## Results for crystals of space group I4_1/amd that contain carbon: lattice parameter c and c-axis phonon-limited resistivity at 300 K

Below are 7 crystals of space group I4_1/amd that contain carbon. For each, the lattice parameter c and c-axis phonon-limited resistivity at 300 K were calculated with PBEsol, using the unnamed plane-wave code.

```
crystal  c (Å)  c-axis phonon-limited resistivity at 300 K (μΩ cm)
TiTaC2    8.75                                                18.1
TiNbC2    8.76                                                25.7
HfTiC2    8.91                                                15.6
ZrTiC2    8.97                                                18.0
HfNbC2    9.06                                                31.4
ZrTaC2    9.10                                                20.0
ZrHfC2    9.28                                                15.1
```

Here the lattice parameter c does not follow the c-axis phonon-limited resistivity at 300 K in any clear way. We may divide the table into two groups. The 4 crystals that contain titanium have a mean lattice parameter c of 8.85 Å. The others have one of 9.15 Å.